The volume per atom and density given here for 9 crystals of space group R-3m that contain arsenic were obtained by calculation, with PBE as the method and the unnamed code as the code. The mean atomic mass is taken from the chemical formula and does not depend on the calculations.

| crystal | volume per atom (Å³) | mean atomic mass (u) | density (g/cm³) |
|---|---|---|---|
| Al3As2 | 19.3 | 46.2 | 3.973 |
| Sn3As | 26.8 | 107.8 | 6.667 |
| SnAs2 | 22.7 | 89.5 | 6.557 |
| NbAs | 18.4 | 83.9 | 7.577 |
| Al2As3 | 19.4 | 55.7 | 4.769 |
| AlAs2 | 20.2 | 58.9 | 4.855 |
| GaAs2 | 21.0 | 73.2 | 5.788 |
| InAs2 | 25.6 | 88.2 | 5.733 |
| As2I | 29.4 | 92.2 | 5.216 |

The largest volume per atom in this set belongs to As2I (29.4 Å³), and the smallest volume per atom belongs to NbAs (18.4 Å³). Comparing the columns shows that a larger volume per atom mostly accompanies a higher mean atomic mass, even if the pattern has exceptions. The comparison between NbAs and Al2As3 departs from this pattern, since NbAs has the higher mean atomic mass, 83.9 u against 55.7 u, while its volume per atom is smaller, 18.4 Å³ against 19.4 Å³. The 3 crystals that contain aluminium have a mean volume per atom of 19.6 Å³, while the remaining crystals average 24.0 Å³.